### Calculated distance to the site's neighbours and change in volume per atom for nitrogen-doped crystals

The table lists the distance to the site's neighbours and change in volume per atom of 16 nitrogen-doped crystals, calculated with PBEsol in the unnamed plane-wave code.

<table>
<tr><th>crystal</th><th>crystal structure</th><th>defect</th><th>mean distance to neighbours (Å)</th><th>change in volume (%)</th></tr>
<tr><td>Zr5Sn2C3</td><td>R-3m</td><td>N-doped, cell of 30 atoms</td><td>2.3015</td><td>−0.6</td></tr>
<tr><td>TaSi4C5</td><td>R3m</td><td>N-doped, cell of 40 atoms</td><td>1.9347</td><td>−0.5</td></tr>
<tr><td>Ti3C2F</td><td>P-4m2</td><td>N-doped, cell of 24 atoms</td><td>2.1808</td><td>−1.6</td></tr>
<tr><td>Si9C</td><td>R3m</td><td>N-doped, cell of 40 atoms</td><td>1.6793</td><td>1.9</td></tr>
<tr><td>HfTa4C5</td><td>C2/m</td><td>N-doped, cell of 30 atoms</td><td>2.2750</td><td>−0.2</td></tr>
<tr><td>TiSiC2</td><td>P3m1</td><td>N-doped, cell of 48 atoms</td><td>1.9470</td><td>−0.5</td></tr>
<tr><td>NbO</td><td>Pm-3m</td><td>N-doped, cell of 24 atoms</td><td>2.0568</td><td>0.1</td></tr>
<tr><td>AuO</td><td>P2_1/c</td><td>N-doped, cell of 32 atoms</td><td>1.9527</td><td>0.3</td></tr>
<tr><td>ZnS</td><td>zinc blende</td><td>N-doped, cell of 32 atoms</td><td>1.9441</td><td>−3.3</td></tr>
<tr><td>Cu2GeTeS2</td><td>Imm2</td><td>N-doped, cell of 30 atoms</td><td>1.9088</td><td>−3.1</td></tr>
<tr><td>NbMnC</td><td>Pnc2</td><td>N-doped, cell of 24 atoms</td><td>2.0765</td><td>−0.2</td></tr>
<tr><td>SnO2</td><td>P4_2/mnm</td><td>N-doped, cell of 48 atoms</td><td>2.1075</td><td>0.5</td></tr>
<tr><td>ZrSiC2</td><td>P3m1</td><td>N-doped, cell of 48 atoms</td><td>1.9954</td><td>−0.4</td></tr>
<tr><td>Ba3SnO</td><td>Pm-3m</td><td>N-doped, cell of 40 atoms</td><td>2.6591</td><td>0.3</td></tr>
<tr><td>SrCu2O3</td><td>Cmmm</td><td>N-doped, cell of 36 atoms</td><td>1.8769</td><td>0.2</td></tr>
<tr><td>ZrTa4C5</td><td>R-3m</td><td>N-doped, cell of 40 atoms</td><td>2.2748</td><td>−0.3</td></tr>
</table>

For these crystals, the distance to the site's neighbours does not follow the change in volume per atom in any clear way.